### Crystals that contain manganese: maximum atomic spin moments

The following table covers 9 crystals that contain manganese and gives their maximum atomic spin moments as calculated with PBE in CP2K 2026.2. Before these runs, PBEsol relaxes each crystal structure. Unlike the other columns, the mean atomic mass follows from the formula rather than from the calculations.

| crystal | max. spin moment of an atom (μB) | mean atomic mass (u) |
|---|---|---|
| Mn2Au3Rh3 (P-4m2) | 4.103 | 126 |
| Mn2Au2SbAs (P4mm) | 4.149 | 117 |
| Mn2ZnCdTe4 (Cm) | 4.799 | 100 |
| HfTiNb4Mn2P4 (Pm) | 2.291 | 69 |
| MnFe2Co2Ni7 (Amm2) | 3.351 | 58 |
| MnFe2Ni9 (Cmmm) | 3.541 | 58 |
| SrMn2PbO6 (Fm-3m) | 2.868 | 50 |
| Li2MnCl4 (Cmmm) | 4.768 | 30 |
| ScMnO3 (P6_3/mmc) | 3.762 | 30 |

The mean atomic mass gives no useful indication of the maximum atomic spin moment here. Mn2ZnCdTe4 tops the table in maximum atomic spin moment with 4.799 μB. HfTiNb4Mn2P4 sits at the bottom with 2.291 μB.